# Density of states near the Fermi level and Fermi velocity across a set of elemental crystals

The table below collects the density of states near the Fermi level and Fermi velocity of 7 elemental crystals, all of them calculated with PBE in GPAW. All structures had first been relaxed with r2SCAN, and the present calculations were carried out on these relaxed structures.

| crystal | structure | DOS within 0.2 eV of the Fermi level (states/eV per atom) | mean Fermi velocity (×10⁵ m/s) |
|---|---|---|---|
| Ag | bcc | 0.283 | 13.782 |
| Zn | hcp | 0.209 | 13.388 |
| Nb | bcc | 1.536 | 5.534 |
| Sn | I4_1/amd | 0.483 | 12.622 |
| Pd | fcc | 2.177 | 2.760 |
| Pt | fcc | 1.838 | 4.193 |
| Lu | hcp | 1.728 | 2.916 |

The highest Fermi velocity in the table belongs to Ag and the lowest to Pd, the two values being 13.782 ×10⁵ m/s and 2.760 ×10⁵ m/s. Comparing the Fermi velocity with the density of states near the Fermi level, one finds that a higher Fermi velocity goes with a lower density of states near the Fermi level in most of the table. The tendency does not hold everywhere. Compared with Zn, Ag has the higher Fermi velocity (13.782 ×10⁵ m/s against 13.388 ×10⁵ m/s) but a density of states near the Fermi level that is higher, 0.283 states/eV per atom against 0.209 states/eV per atom.